# Crystals of space group P4/mmm, computed effective hole mass, minimum direct gap and effective electron mass

For 7 crystals of space group P4/mmm, the effective hole mass, minimum direct gap and effective electron mass were calculated in VASP 6.6.1 with revTPSS. The results are tabulated here. The structures used here were first relaxed with PBEsol.

```
crystal    hole mass (mₑ)  minimum direct gap (eV)  electron mass (mₑ)
LaH2F                0.71                    2.775               0.947
SrHfAl2O6            0.81                    2.804               0.540
Mg2ZrHfO6            1.60                    1.136               0.239
SrTiAl2O6            0.62                    0.907               0.870
SrZrAl2O6            0.77                    2.401               0.583
ScH2F                0.72                    2.770               1.012
Ba2HfTiO6            1.15                    2.526               0.615
```

- Mg2ZrHfO6 sits at the bottom in effective electron mass with 0.239 mₑ. ScH2F sits at the top with 1.012 mₑ.
- A larger effective hole mass mostly goes with a smaller effective electron mass in this table.
- ScH2F runs against this: its effective hole mass is larger than that of SrTiAl2O6 (0.72 mₑ against 0.62 mₑ), yet its effective electron mass is larger (1.012 mₑ against 0.870 mₑ).
- Mean effective electron mass: 0.465 mₑ for the 3 crystals that contain hafnium, 0.853 mₑ for the rest.
- Down the group, in the series SrTiAl2O6 0.870 mₑ, SrZrAl2O6 0.583 mₑ, SrHfAl2O6 0.540 mₑ, the effective electron mass decreases step by step.